**A table of electron mean free path at 300 K, minimum optical phonon frequency and maximum zone-centre phonon frequency without LO shift for crystals that contain scandium**

We start with 15 crystals that contain scandium. Their electron mean free path at 300 K, minimum optical phonon frequency and maximum zone-centre phonon frequency without LO shift were calculated with r2SCAN in the unnamed plane-wave code, and the table shows the results.

| crystal | structure | electron mean free path at 300 K (nm) | min. optical phonon at Γ (cm⁻¹) | max. phonon at Γ, no LO shift (cm⁻¹) |
|---|---|---|---|---|
| Sc2Al | P6_3/mmc | 2.2 | 94.3 | 309.38 |
| Sc2In | P6_3/mmc | 2.7 | 72.2 | 232.95 |
| La3ScN | Pm-3m | 2.8 | 73.7 | 226.10 |
| Sc3InB | Pm-3m | 2.8 | 119.4 | 460.38 |
| ScIrSi3 | I4mm | 5.9 | 88.5 | 459.11 |
| ScTiN2 | R-3m | 6.8 | 222.8 | 636.80 |
| ScZrN2 | R-3m | 8.1 | 199.1 | 581.92 |
| ScGa3 | Cu3Au type | 8.1 | 126.7 | 256.08 |
| ScPt3 | Cu3Au type | 8.7 | 121.1 | 226.69 |
| ScAl2 | cubic Laves | 9.5 | 175.3 | 474.20 |
| Sc3InN | Pm-3m | 9.8 | 153.4 | 476.55 |
| ScHfN2 | R-3m | 9.8 | 182.7 | 593.04 |
| ScNbC2 | R-3m | 11.6 | 186.3 | 704.73 |
| ScB2 | P6/mmm | 13.5 | 418.6 | 762.18 |
| ScAl3 | Cu3Au type | 22.7 | 242.7 | 345.04 |

A higher minimum optical phonon frequency and a longer electron mean free path at 300 K tend to go together in these crystals, even if not every crystal fits the pattern. ScTiN2 and Sc3InN are an example that does not fit. Although the minimum optical phonon frequency of ScTiN2 is higher (222.8 cm⁻¹, versus 153.4 cm⁻¹ for Sc3InN), its electron mean free path at 300 K is shorter (6.8 nm, versus 9.8 nm).

ScZrN2 and ScAl2 likewise do not follow this pattern. With 199.1 cm⁻¹, ScZrN2 has a higher minimum optical phonon frequency than ScAl2, which has 175.3 cm⁻¹, but the electron mean free path at 300 K of ScZrN2 (8.1 nm) is shorter than that of ScAl2 (9.5 nm). ScAl3 stands out with the longest electron mean free path at 300 K in the table (22.7 nm), while the shortest electron mean free path at 300 K belongs to Sc2Al (2.2 nm). The series ScTiN2 6.8 nm, ScZrN2 8.1 nm, ScHfN2 9.8 nm shows a group trend: as the element that changes moves down its group, the electron mean free path at 300 K grows step by step.